What follows is a table of 12 crystals that contain scandium. The band gaps in it were calculated at the r2SCAN0 level with VASP 6.6.1. The crystal structures were relaxed beforehand with PBE, not with the method used for these values. The mean atomic mass column needs no calculation at all, since the formula fixes it.

| crystal | mean atomic mass (u) | band gap (eV) |
|---|---|---|
| ScTaO4 (Cmmm) | 48.32 | 5.136 |
| ScN (P6_3/mmc) | 29.48 | 2.487 |
| ScGaCu2O4 (P-3m1) | 38.22 | 3.270 |
| Sc2GaN3 (P3m1) | 33.61 | 4.194 |
| YSc2GaN4 (P4/mmm) | 38.07 | 2.370 |
| Sc3BN4 (Cmc2_1) | 25.21 | 2.841 |
| Sc2GaInN4 (Cmmm) | 41.31 | 2.408 |
| ScNbPb2O6 (Amm2) | 64.83 | 4.896 |
| Sc2AlN3 (I4/mmm) | 26.49 | 2.397 |
| ScAlN2 (P-3m1) | 24.99 | 2.311 |
| Sc2InN3 (I4/mmm) | 41.13 | 2.659 |
| LuYSc2O6 (P-6m2) | 44.98 | 5.932 |

On the whole, band gap and mean atomic mass rise together here. Where the band gap is larger, the mean atomic mass is usually higher as well. Compare Sc2GaN3 with Sc2GaInN4. Although Sc2GaN3 has the larger band gap, 4.194 eV against 2.408 eV, its mean atomic mass of 33.61 u is lower than that of Sc2GaInN4, 41.31 u. The band gap ranges from 2.311 eV for ScAlN2 up to 5.932 eV for LuYSc2O6.